Volume per atom and density of states near the Fermi level in crystals of two elements

For this comparison I took 17 crystals of two elements and calculated their volume per atom and density of states near the Fermi level with PBE, using Quantum ESPRESSO.

```json
[
  {"crystal": "Tc2N", "structure": "P6_3/mmc", "volume per atom (Å³)": 11.26, "DOS within 0.2 eV of the Fermi level (states/eV per atom)": 0.54},
  {"crystal": "NbNi3", "structure": "Pmmn", "volume per atom (Å³)": 12.38, "DOS within 0.2 eV of the Fermi level (states/eV per atom)": 0.68},
  {"crystal": "Al2Ni", "structure": "Immm", "volume per atom (Å³)": 13.53, "DOS within 0.2 eV of the Fermi level (states/eV per atom)": 0.27},
  {"crystal": "CuMo", "structure": "P4/mmm", "volume per atom (Å³)": 13.82, "DOS within 0.2 eV of the Fermi level (states/eV per atom)": 0.72},
  {"crystal": "TaC", "structure": "zinc blende", "volume per atom (Å³)": 14.09, "DOS within 0.2 eV of the Fermi level (states/eV per atom)": 0.36},
  {"crystal": "LaCo5", "structure": "P6/mmm", "volume per atom (Å³)": 14.53, "DOS within 0.2 eV of the Fermi level (states/eV per atom)": 1.65},
  {"crystal": "Zr3N2", "structure": "R3m", "volume per atom (Å³)": 14.63, "DOS within 0.2 eV of the Fermi level (states/eV per atom)": 0.75},
  {"crystal": "NbZn2", "structure": "cubic Laves", "volume per atom (Å³)": 15.14, "DOS within 0.2 eV of the Fermi level (states/eV per atom)": 0.42},
  {"crystal": "AgPt", "structure": "P4/mmm", "volume per atom (Å³)": 16.52, "DOS within 0.2 eV of the Fermi level (states/eV per atom)": 0.65},
  {"crystal": "HfPd2", "structure": "I4/mmm", "volume per atom (Å³)": 17.18, "DOS within 0.2 eV of the Fermi level (states/eV per atom)": 0.62},
  {"crystal": "Ti7Nb2", "structure": "P-6m2", "volume per atom (Å³)": 17.46, "DOS within 0.2 eV of the Fermi level (states/eV per atom)": 1.30},
  {"crystal": "TaAs", "structure": "WC type", "volume per atom (Å³)": 17.63, "DOS within 0.2 eV of the Fermi level (states/eV per atom)": 0.15},
  {"crystal": "NbAs", "structure": "WC type", "volume per atom (Å³)": 17.76, "DOS within 0.2 eV of the Fermi level (states/eV per atom)": 0.21},
  {"crystal": "TaAg", "structure": "Cmmm", "volume per atom (Å³)": 17.83, "DOS within 0.2 eV of the Fermi level (states/eV per atom)": 0.68},
  {"crystal": "LaAl2", "structure": "cubic Laves", "volume per atom (Å³)": 22.54, "DOS within 0.2 eV of the Fermi level (states/eV per atom)": 0.64},
  {"crystal": "Mg2Sn", "structure": "P6_3/mmc", "volume per atom (Å³)": 23.13, "DOS within 0.2 eV of the Fermi level (states/eV per atom)": 0.36},
  {"crystal": "KIn4", "structure": "I4/mmm", "volume per atom (Å³)": 31.62, "DOS within 0.2 eV of the Fermi level (states/eV per atom)": 0.39}
]
```

Here the density of states near the Fermi level and the volume per atom appear to go their own ways.